The table below lists the volume per atom and lattice parameter b of 8 crystals of space group Pmn2_1 that contain nitrogen, as calculated with PBEsol in SIESTA 5.4.2. The mean atomic mass needs no calculation of this kind, since it follows from the formula alone.

| crystal | volume per atom (Å³) | b (Å) | mean atomic mass (u) |
|---|---|---|---|
| HfTiN | 13.6 | 5.1654 | 80 |
| RuAsN | 12.5 | 5.6005 | 63 |
| Ga2AsN | 16.5 | 7.3616 | 57 |
| GaInN2 | 13.5 | 5.9118 | 53 |
| TiMoN | 11.8 | 5.1686 | 53 |
| TiNbN | 12.6 | 5.2941 | 52 |
| ZrTiN | 14.0 | 5.1726 | 51 |
| GaAlN2 | 11.0 | 5.4671 | 31 |

Looking down the column for lattice parameter b, we find the largest value for Ga2AsN (7.3616 Å) and the smallest for HfTiN (5.1654 Å). Ordering the crystals by lattice parameter b does not bring any evident order to their volume per atom. The mean lattice parameter b is 6.2468 Å for the 3 crystals that contain gallium and 5.2802 Å for the rest of the table.